We have now calculated the distance to the site's neighbours and change in volume per atom for 12 point defects in crystals that contain silver, using HSE06 in the unnamed code, and the results are collected in the table.

```
crystal        crystal structure                      defect  mean distance to neighbours (Å)  change in volume (%)
BaYAgTe3                    Cmcm  Cs-doped, cell of 36 atoms                           3.7762                 1.151
Ca3Ag3SbAs2                P-62m  Zn-doped, cell of 54 atoms                           3.1864                 0.112
Ag2SiTe3                  Cmc2_1  Pb-doped, cell of 36 atoms                           3.1559                 1.871
Ag3Au                     I4/mmm  Hg-doped, cell of 32 atoms                           2.9524                 0.663
Ag2Au7                     P-31m  Cd-doped, cell of 27 atoms                           2.9208                 0.579
BaMgAgGe2                  I-4m2  In-doped, cell of 45 atoms                           2.8396                 1.133
CuAgHgSnTe4                  I-4  Mg-doped, cell of 40 atoms                           2.7847                 2.386
Ag2HgSnSe2S2                  C2                      25% Au                           2.7697                −0.371
In2CuAgTe2Se2                 C2  Sb-doped, cell of 32 atoms                           2.7136                −0.291
AlAgS2                      P3m1                    2.78% Te                           2.6164                 1.301
ScZrAgS4                    Imma   O-doped, cell of 28 atoms                           2.3458                −1.507
Ag2SO3                    P2_1/c  Sb-doped, cell of 48 atoms                           1.9227                 1.856
```

Mg-doped CuAgHgSnTe4 comes out on top for change in volume per atom with 2.386 %, while O-doped ScZrAgS4 sits at the bottom with −1.507 %. Put side by side, the change in volume per atom and distance to the site's neighbours values show no clear pattern. Compare Cs-doped BaYAgTe3 and In-doped BaMgAgGe2. Their change in volume per atom values, 1.151 % and 1.133 %, are nearly equal, whereas their distance to the site's neighbours values, 3.7762 Å and 2.8396 Å, are clearly apart.